# Poisson's ratio, elastic constant C11 and volume per atom calculated for crystals of space group Pm-3m

MACE calculations at the MACE-MPA-0 level were carried out for 14 crystals of space group Pm-3m, and the resulting Poisson's ratio, elastic constant C11 and volume per atom are tabulated below.

| crystal | Poisson's ratio | C11 (GPa) | volume per atom (Å³) |
|---|---|---|---|
| Sr3GaO | 0.210 | 62.32 | 27.06 |
| La3AlN | 0.272 | 113.50 | 25.90 |
| Sb | 0.278 | 125.89 | 29.97 |
| Ti3AlC | 0.266 | 280.72 | 14.33 |
| Sr3SnO | 0.186 | 87.50 | 27.49 |
| Nb15Sn | 0.431 | 249.89 | 18.36 |
| Mn3AlC | 0.252 | 299.18 | 11.29 |
| Mg3ZnO4 | 0.237 | 257.62 | 9.79 |
| La3InC | 0.261 | 89.79 | 27.72 |
| SrB6 | 0.261 | 364.30 | 10.43 |
| Sc3AlN | 0.196 | 190.18 | 17.13 |
| Ca3SiO | 0.211 | 104.80 | 21.66 |
| Ta3NbC4 | 0.266 | 733.35 | 11.24 |
| GaFe3N | 0.320 | 273.61 | 10.61 |

The elastic constant C11 is mostly lower where the volume per atom is larger. This tendency is not followed by Sb and Sr3GaO. Although Sb has the larger volume per atom (29.97 Å³ against 27.06 Å³), its elastic constant C11 is higher (125.89 GPa against 62.32 GPa). Among the crystals listed, Sb has the largest volume per atom, at 29.97 Å³, and Mg3ZnO4 the smallest, at 9.79 Å³. Although Mn3AlC and Ta3NbC4 have almost equal volumes per atom, 11.29 Å³ and 11.24 Å³, their elastic constants C11 are clearly different, at 299.18 GPa and 733.35 GPa.